The table below lists lattice parameter c, elastic constant C44, mean nearest-neighbour distance and minimum optical phonon frequency for 16 crystals with the wurtzite structure, calculated with PET-MAD-S 1.6 in UPET 0.3.1.

| crystal | c (Å) | C44 (GPa) | mean nearest-neighbour distance (Å) | min. optical phonon at Γ (cm⁻¹) |
|---|---|---|---|---|
| SiC | 5.053 | 144.4 | 1.885 | 261.6 |
| BP | 5.298 | 133.6 | 1.963 | 228.8 |
| AlN | 4.983 | 117.7 | 1.888 | 248.6 |
| WN | 6.268 | 57.2 | 1.974 | 85.7 |
| InN | 5.710 | 48.5 | 2.159 | 87.2 |
| VN | 5.369 | 44.6 | 1.879 | 146.6 |
| SiGe | 6.478 | 40.0 | 2.402 | 81.5 |
| AlP | 6.355 | 39.8 | 2.371 | 113.3 |
| ZnO | 5.215 | 37.5 | 1.969 | 91.5 |
| AlAs | 6.598 | 31.8 | 2.458 | 77.0 |
| ZnS | 6.243 | 27.9 | 2.334 | 69.1 |
| GeSn | 7.138 | 23.2 | 2.661 | 46.1 |
| InSb | 7.614 | 16.5 | 2.831 | 34.5 |
| HgTe | 7.648 | 11.2 | 2.840 | 22.2 |
| CdTe | 7.594 | 11.0 | 2.839 | 29.8 |
| HgS | 6.856 | 10.4 | 2.568 | 22.0 |

In most pairs of crystals, the one with the higher elastic constant C44 also has the higher minimum optical phonon frequency. An exception: WN has an elastic constant C44 of 57.2 GPa against 39.8 GPa for AlP, so the higher value, but a minimum optical phonon frequency of 85.7 cm⁻¹ against 113.3 cm⁻¹, which is lower. Elastic constant C44 decreases steadily down the group: AlN 117.7 GPa, AlP 39.8 GPa, AlAs 31.8 GPa.